# Computed maximum shift of a host atom, defect formation energy and outward shift of the neighbours for point defects in crystals that contain sulfur

Below are 9 point defects in crystals that contain sulfur. Their maximum shift of a host atom, defect formation energy and outward shift of the neighbours were calculated with PET-MAD-S 1.6. The program was UPET.

| crystal | crystal structure | defect | max. shift of a host atom (Å) | defect formation energy (eV) | mean outward shift of neighbours (Å) |
|---|---|---|---|---|---|
| MgZnSeS | P3m1 | Se vacancy (next to 1 Mg and 3 Zn), cell of 47 atoms | 0.88 | 4.242 | -0.21 |
| TaSnS2 | P6_3/mmc | S vacancy, cell of 31 atoms | 0.06 | 4.102 | -0.02 |
| Hf2S | P6_3/mmc | Hf vacancy, cell of 23 atoms | 0.06 | 2.781 | 0.02 |
| CuAsS | Pnma | Cu-on-S antisite, cell of 24 atoms | 0.37 | 2.704 | 0.18 |
| Cd4PbS5 | C2/m | S vacancy (next to 4 Cd and 2 Pb), cell of 29 atoms | 0.22 | 2.552 | 0.10 |
| PbS | rock salt | Pb-on-S antisite, cell of 32 atoms | 0.08 | 1.685 | 0.08 |
| TiSn3Se4S4 | C2/m | Sn-on-Se antisite, cell of 24 atoms | 0.46 | 1.178 | 0.16 |
| CdPb4Te4S | R3m | Cd-on-Pb antisite (site 1 of 4), cell of 30 atoms | 0.27 | 0.287 | -0.18 |
| Zn2CdHgS4 | P3m1 | Zn-on-Cd antisite, cell of 32 atoms | 0.22 | -0.442 | -0.15 |

Sort the crystals by outward shift of the neighbours. The defect formation energy then follows no clear trend. Group the crystals by whether they contain cadmium. There are 3 that do, with a mean defect formation energy of 0.799 eV. The others have a mean defect formation energy of 2.782 eV. No crystal in the table has a defect formation energy above that of the Se vacancy in MgZnSeS, which is 4.242 eV. No crystal has one below that of the Zn-on-Cd antisite in Zn2CdHgS4, which is -0.442 eV.

The defect energies assume neutral defects. They also assume that atoms go to or come from the pure elements.